### Density of states near the Fermi level, distance to the site's neighbours and substitution energy across point defects in crystals that contain titanium

Below are density of states near the Fermi level, distance to the site's neighbours and substitution energy of 6 point defects in crystals that contain titanium. The values come from HSE06 calculations run in the unnamed code.

| crystal | crystal structure | defect | DOS within 0.4 eV of the Fermi level (states/eV per atom) | mean distance to neighbours (Å) | substitution energy (eV) |
|---|---|---|---|---|---|
| TiN | rock salt | La-doped, cell of 54 atoms | 0.29 | 2.329 | 4.710 |
| Ti2InN | P6_3/mmc | Se-doped, cell of 32 atoms | 0.38 | 2.356 | 3.891 |
| Ti2O | CdI2 type | N-doped, cell of 27 atoms | 0.24 | 2.086 | 1.291 |
| Ti5Sn3 | P6_3/mcm | Bi-doped, cell of 32 atoms | 0.53 | 2.946 | 0.578 |
| TiAg | P4/nmm | Cd-doped, cell of 32 atoms | 0.34 | 2.956 | -0.084 |
| Ti2GaC | P6_3/mmc | Sn-doped, cell of 32 atoms | 0.25 | 2.969 | -0.104 |

La-doped TiN has the highest substitution energy, 4.710 eV. Sn-doped Ti2GaC has the lowest, -0.104 eV. A higher substitution energy generally goes with a smaller distance to the site's neighbours, though not in every case. The tendency does not hold for La-doped TiN and N-doped Ti2O. Despite a higher substitution energy (4.710 eV against 1.291 eV), La-doped TiN has a larger distance to the site's neighbours, 2.329 Å against 2.086 Å.

Defects are neutral, and the pure elements serve as the source and sink for exchanged atoms.